The following table gives calculated values of Debye temperature, elastic constant C44 and elastic constant C11 for 17 crystals that contain indium. The calculations were carried out in UPET at the PET-MAD-S 1.6 level.

| crystal | elastic Debye temperature (K) | C44 (GPa) | C11 (GPa) |
|---|---|---|---|
| Ca2InAgSe4 (I-42m) | 109.1 | 3.9 | 42 |
| In2TeSe (R-3m) | 183.5 | 20.4 | 69 |
| Al3In3Sb5P (P3m1) | 238.1 | 22.2 | 83 |
| InBSb2 (P-4m2) | 254.0 | 41.1 | 94 |
| In4Au3P7 (R3m) | 204.3 | 13.0 | 117 |
| GaInS3 (R3c) | 218.3 | 6.0 | 123 |
| Al3In2AsP4 (R3m) | 371.6 | 32.9 | 127 |
| InH2F (P4/mmm) | 363.8 | 9.4 | 132 |
| InAuPd2 (P-3m1) | 214.2 | 56.2 | 136 |
| GaInS3 (R32) | 294.3 | 18.5 | 138 |
| Al3Ga2InP6 (P31m) | 434.6 | 36.9 | 144 |
| InCu3 (Cu3Au type) | 310.4 | 67.9 | 148 |
| YSc2InAs4 (I4/mmm) | 316.6 | 30.8 | 166 |
| InCuO2 (P6_3/mmc) | 336.8 | 18.0 | 177 |
| AlGa3In2N6 (P31m) | 550.3 | 78.6 | 302 |
| InAlN2 (R-3m) | 671.3 | 126.3 | 421 |
| Sc2Al2InN5 (R-3m) | 810.0 | 142.5 | 439 |

A general tendency emerges from the data, in that a higher Debye temperature is usually found in crystals with a higher elastic constant C11. An exception to the trend appears when InCu3 is compared with Al3In2AsP4. The elastic constant C11 of InCu3, 148 GPa, is higher than that of Al3In2AsP4, 127 GPa, and still its Debye temperature is lower, 310.4 K against 371.6 K.